Point defects in crystals that contain nitrogen compared by maximum atomic spin moment and gap between filled and empty levels

The following 7 point defects in crystals that contain nitrogen were calculated with rSCAN, using GPAW 26.7.0. For each crystal the table shows the maximum atomic spin moment and gap between filled and empty levels. All structures used here were first relaxed with PBEsol.

```
crystal  crystal structure                                                              defect  max. spin moment of an atom (μB)  gap between filled and empty levels (eV)
Ge3N4                I-43d                                           C-doped, cell of 28 atoms                               0.3                                      1.57
LiCSN               P6_3mc                                                               25% O                               0.2                                      1.35
Si3N4                I-43d                                        Si vacancy, cell of 27 atoms                               0.3                                      0.40
Al2GaN3               P3m1                          Al vacancy (site 2 of 2), cell of 23 atoms                               0.3                                      0.37
GaN               wurtzite                                        Ga vacancy, cell of 35 atoms                               0.3                                      0.32
Li3N                P6/mmm  Pt-doped, +1% biaxial strain in the (0001) plane, cell of 32 atoms                               0.4                                      0.00
GaAl3N4              P-43m                                          Si-doped, cell of 32 atoms                               0.2                                      0.00
```

Averaged over the 3 crystals that contain gallium, the gap between filled and empty levels is 0.23 eV. For the remaining crystals the mean is 0.83 eV. The gap between filled and empty levels and the maximum atomic spin moment do not appear to be related in any clear way for these crystals.